For 12 crystals of space group R3m that contain carbon we calculated the lattice parameter a and formation energy with rev-vdW-DF2 in VASP, and the results are gathered in the table below. The mean atomic mass in the table was not calculated but simply worked out from each formula.

| crystal | a (Å) | formation energy (eV/atom) | mean atomic mass (u) |
|---|---|---|---|
| Si6GeC7 | 2.8433 | 0.63 | 23.23 |
| B2SeC | 2.9686 | 0.22 | 28.15 |
| Si7GeC6 | 3.0693 | -0.10 | 24.38 |
| TaSi3SnC3 | 3.0917 | 0.08 | 52.49 |
| HfSi3SnC3 | 3.1218 | -0.01 | 52.19 |
| Si4Ge2SnC3 | 3.1377 | 0.10 | 41.23 |
| Si3SnPbC3 | 3.1381 | -0.02 | 55.77 |
| Zr2Si3Sn2C3 | 3.1967 | 0.18 | 54.02 |
| HfSiSnC | 3.2140 | 0.25 | 84.32 |
| Si6Ge2SnC5 | 3.2159 | 0.24 | 35.18 |
| SnPbCO | 3.6667 | 0.04 | 88.48 |
| SnPbCS | 3.6711 | 0.47 | 92.50 |

As a rule of thumb for this table, a larger lattice parameter a goes along with a higher mean atomic mass, though not in every case. The tendency does not hold for Si6Ge2SnC5 and TaSi3SnC3. Although the lattice parameter a of Si6Ge2SnC5 is larger (3.2159 Å against 3.0917 Å), its mean atomic mass is lower than that of TaSi3SnC3 (35.18 u against 52.49 u). The lattice parameter a ranges from 2.8433 Å for Si6GeC7 up to 3.6711 Å for SnPbCS.

Whether all of these crystals can be made is not something these calculations can answer, and some of them exist only on paper.